Gap between filled and empty levels, substitution energy, maximum atomic spin moment and change in volume per atom in a set of point defects in crystals that contain strontium

For 12 point defects in crystals that contain strontium the calculated gap between filled and empty levels, substitution energy, maximum atomic spin moment and change in volume per atom are given below. The calculations used r2SCAN and were run in the unnamed code.

```
crystal      crystal structure                      defect  gap between filled and empty levels (eV)  substitution energy (eV)  max. spin moment of an atom (μB)  change in volume (%)
SrSc2O4                   Cmcm   K-doped, cell of 42 atoms                                       0.1                       4.8                              0.39                   0.6
SrHBr                   P4/nmm   S-doped, cell of 48 atoms                                       0.9                       2.5                              0.60                  −0.3
Ba3SrMo4O16                 P1   N-doped, cell of 48 atoms                                       1.2                       5.2                              0.56                   0.4
SrN6                      Fddd   O-doped, cell of 42 atoms                                       1.8                      −0.6                              0.20                  −0.3
Sr3V2O8                   R-3m   P-doped, cell of 52 atoms                                       1.0                       6.5                              0.41                   3.8
SrBi2O6                  P-31m  Ge-doped, cell of 27 atoms                                       0.0                      −0.8                              0.15                  −3.4
SrHfO3                    Pnma  Sc-doped, cell of 40 atoms                                       0.0                       3.2                              0.09                   0.1
SrTiO3                  I4/mcm  Si-doped, cell of 40 atoms                                       0.7                      10.9                              0.64                   5.6
SrCl2                 fluorite  Lu-doped, cell of 48 atoms                                       0.0                       3.7                              0.42                  −1.4
Sr2SnO4                   Cmce  Ga-doped, cell of 28 atoms                                       0.0                       1.6                              0.22                  −2.0
SrAgBiSe3               P2_1/m  Sn-doped, cell of 24 atoms                                       0.0                       0.5                              0.18                  −0.8
SrSiO3        cubic perovskite   H-doped, cell of 40 atoms                                       0.9                       5.9                              0.16                   1.7
```

Broadly, a larger change in volume per atom comes with a higher substitution energy in this table, although the pattern is not strict. The tendency does not hold for O-doped SrN6 and Lu-doped SrCl2. Although O-doped SrN6 has the larger change in volume per atom, −0.3 % compared with −1.4 %, its substitution energy of −0.6 eV is lower than the 3.7 eV of Lu-doped SrCl2. The substitution energy is highest for Si-doped SrTiO3, with 10.9 eV, and lowest for Ge-doped SrBi2O6, with −0.8 eV.

Here the defects carry no charge, and the energies assume that atoms are exchanged with the pure elements.